# Computed band gaps for crystals that contain oxygen

Listed below are 17 crystals that contain oxygen together with their band gaps. These values were obtained from LDA calculations in the unnamed plane-wave code. Unlike the other columns, the mean atomic mass derives from the chemical formula alone.

```
crystal                    band gap (eV)  mean atomic mass (u)
Hf2N2O (C2/m)                       1.87                 80.20
Hf2N2O (P2_1/m)                     0.99                 80.20
CdO (rock salt)                     0.00                 64.20
Sr2TaNO3 (Immm)                     0.48                 59.74
SnO2 (Pnma)                         0.66                 50.24
SrAgO3 (cubic perovskite)           0.00                 48.70
LiTaO3 (P4/mbm)                     2.40                 47.18
LiTaO3 (Pnma)                       2.79                 47.18
CaMoO4 (I4_1/a)                     3.35                 33.34
KCdCO3F (P-6m2)                     2.04                 32.93
Ca3V2O8 (C2/m)                      3.47                 26.93
NaCrO2 (R-3m)                       0.73                 26.75
V2O5 (C2/m)                         1.41                 25.98
Na2CrO4 (Cmcm)                      2.79                 23.14
K2CO3 (P6_3/mmc)                    3.43                 23.03
SiO2 (P6_322)                       5.41                 20.03
SiO2 (Ama2)                         5.63                 20.03
```

- The mean atomic mass is nearly the same for Ca3V2O8 and NaCrO2 (26.93 u and 26.75 u), but their band gaps differ clearly, at 3.47 eV and 0.73 eV.
- The band gap tends to decrease as the mean atomic mass increases. Crystals whose mean atomic mass is higher mostly show a smaller band gap.
- One exception is Hf2N2O (C2/m), compared with SrAgO3. Although the mean atomic mass of Hf2N2O (C2/m) is higher (80.20 u against 48.70 u), its band gap (1.87 eV) is larger than that of SrAgO3 (0.00 eV).